For 13 crystals that contain arsenic, the table gives the formation energy, effective hole mass, effective electron mass and minimum direct gap as calculated in Quantum ESPRESSO at the PBEsol level.

\begin{tabular}{lrrrrr}
\hline
crystal & structure & formation energy (eV/atom) & hole mass (mₑ) & electron mass (mₑ) & minimum direct gap (eV) \\
\hline
GaAsO3 & R3m & -1.5022 & 1.6 & 0.36 & 3.366 \\
BAs & wurtzite & -0.0136 & 0.3 & 0.31 & 2.138 \\
Al5As4P & R3m & -0.4602 & 0.3 & 0.32 & 1.946 \\
TiRhAs & half-Heusler & -0.9065 & 0.6 & 0.59 & 1.768 \\
Al2Ga4AsP5 & Pmm2 & -0.4377 & 0.2 & 0.36 & 1.447 \\
Al3Ga2As4P & I-4m2 & -0.4063 & 0.2 & 0.13 & 1.119 \\
AlGa4As4P & I-4m2 & -0.3474 & 0.1 & 0.06 & 0.907 \\
Al8AsP7 & R3 & -0.4248 & 0.3 & 0.17 & 0.879 \\
Ga4As3P & Amm2 & -0.3292 & 0.1 & 0.05 & 0.693 \\
Ga5As4P & Cm & -0.3278 & 0.1 & 0.04 & 0.670 \\
AlGa5As6 & P31m & -0.3229 & 0.1 & 0.05 & 0.573 \\
B3SbAsP & Imm2 & 0.0595 & 0.2 & 0.33 & 0.472 \\
AlGa3SbAs3 & Cm & -0.2666 & 0.1 & 0.03 & 0.304 \\
\hline
\end{tabular}

Crystals with a larger minimum direct gap mostly have a lower formation energy. BAs and Al8AsP7 run counter to this tendency. The minimum direct gap of BAs (2.138 eV) exceeds that of Al8AsP7 (0.879 eV), whereas the formation energy of BAs (-0.0136 eV/atom) is higher than that of Al8AsP7 (-0.4248 eV/atom). The formation energy is highest for B3SbAsP, at 0.0595 eV/atom, and lowest for GaAsO3, at -1.5022 eV/atom.